Below are 8 crystals of four elements with their band gaps. The values come from SG4 calculations run in VASP. The crystal structures were relaxed beforehand with HSE06. Unlike the other columns, the mean atomic mass needs no calculation. The formula fixes it.

| crystal | band gap (eV) | mean atomic mass (u) |
|---|---|---|
| Ta3NbGa4O16 (C2) | 3.38 | 48.78 |
| Sr2HfTiO6 (I4/m) | 2.68 | 49.76 |
| Ca8Bi3SbO2 (Amm2) | 0.78 | 78.67 |
| TaNb3Ga4O16 (C2) | 3.21 | 41.44 |
| TaNbGa2O8 (P2) | 3.29 | 45.11 |
| SnPb4TeSe4 (R3m) | 0.17 | 139.10 |
| Ca8Bi3PO2 (Amm2) | 0.90 | 72.18 |
| Ca8Bi3AsO2 (Amm2) | 0.89 | 75.32 |

The band gap is largest for Ta3NbGa4O16, at 3.38 eV, and smallest for SnPb4TeSe4, at 0.17 eV. As a rule here, the mean atomic mass is lower in crystals whose band gap is larger.

Ta3NbGa4O16 and TaNb3Ga4O16 go against this. Although Ta3NbGa4O16 has the larger band gap of the two (3.38 eV and 3.21 eV), its mean atomic mass of 48.78 u is higher than the 41.44 u of TaNb3Ga4O16. The band gap drops steadily along Ca8Bi3PO2 0.90 eV, Ca8Bi3AsO2 0.89 eV, Ca8Bi3SbO2 0.78 eV, where one element moves down its group. The mean band gap is 3.29 eV for the 3 crystals that contain niobium and 1.08 eV for all others.